# Table of minimum direct gap and mean nearest-neighbour distance for films that contain oxygen

The table holds minimum direct gap and mean nearest-neighbour distance for 6 films that contain oxygen. The values come from LDA calculations run in VASP.

```
crystal	crystal structure	film	minimum direct gap (eV)	mean nearest-neighbour distance (Å)
Na2SO4(010)	Fddd	9.5 Å	4.7	1.7204
TiO2(110)	–	13 Å, O at the surface	2.0	1.8558
BaCO3(001)	Pnma	8.9 Å	3.6	1.5573
TiZnMoO6(010)	Cm	7.3 Å	2.6	1.7999
SnO2(100)	I4_1/amd	4.0 Å	1.8	1.9941
ZrTiO4(100)	I-4m2	7.7 Å	3.2	1.8972
```

Minimum direct gap ranges from 1.8 eV for SnO2(100) to 4.7 eV for Na2SO4(010). Mean nearest-neighbour distance and minimum direct gap tend to move in opposite directions in this table. Compare Na2SO4(010) with BaCO3(001): mean nearest-neighbour distance 1.7204 Å against 1.5573 Å, minimum direct gap 4.7 eV against 3.6 eV. The mean nearest-neighbour distance of Na2SO4(010) is larger, yet its minimum direct gap is larger.